Crystals that contain lanthanum: formation energy, volume per atom and density of states near the Fermi level

The table lists the formation energy, volume per atom and density of states near the Fermi level of 10 crystals that contain lanthanum, which we calculate with r2SCAN in the unnamed plane-wave code. The column for mean atomic mass follows directly from each formula and involves no calculation of the crystal.

```
crystal,formation energy (eV/atom),volume per atom (Å³),mean atomic mass (u),DOS within 0.2 eV of the Fermi level (states/eV per atom)
Ca3La3CdPb (R-3m),-0.2747,32.99,107.07,1.0
La3Tl (Cu3Au type),-0.3194,32.56,155.28,1.4
LaAlGe (P4/nmm),-0.5427,23.03,79.51,0.6
LaNbInC (P6_3mc),-0.3755,19.95,89.66,0.6
LaNi2SiPb (I4mm),-0.5125,19.17,98.32,0.7
LaRu2As2 (I4/mmm),-0.8711,19.09,98.18,0.5
LaRh2 (cubic Laves),-0.7348,18.66,114.91,0.5
LaRu2Si2 (I4/mmm),-0.9465,17.88,79.44,0.4
LaIr3B2 (P6/mmm),-0.7040,13.88,122.86,0.3
BaLaCo2O6 (P4/mmm),-2.2311,11.56,49.01,0.5
```

The formation energy ranges from -2.2311 eV/atom for BaLaCo2O6 to -0.2747 eV/atom for Ca3La3CdPb. Crystals with a larger volume per atom mostly have a higher formation energy as well. One exception involves LaRu2As2 and LaIr3B2. The volume per atom of LaRu2As2 is larger (19.09 Å³ against 13.88 Å³), but its formation energy is lower (-0.8711 eV/atom against -0.7040 eV/atom).